Net spin moment per atom and electron affinity across sheets that contain oxygen

The table lists net spin moment per atom and electron affinity for 8 sheets that contain oxygen, calculated at the r2SCAN level with VASP 6.6.1.

```
crystal   net moment per atom (μB)  electron affinity (eV)
CuMoTeO6                       0.1                     7.1
FeClO                          1.7                     6.5
VBrO                           0.7                     5.3
CrClO                          1.0                     5.0
MnH2O2                         1.0                     1.2
FeH2O2                         0.8                     1.1
MgMnH4O4                       0.5                     1.0
NiH2O2                         0.4                     1.0
```

No clear trend links the electron affinity to the net spin moment per atom for these crystals. The mean electron affinity is 1.1 eV for the 4 crystals that contain hydrogen and 6.0 eV for all others.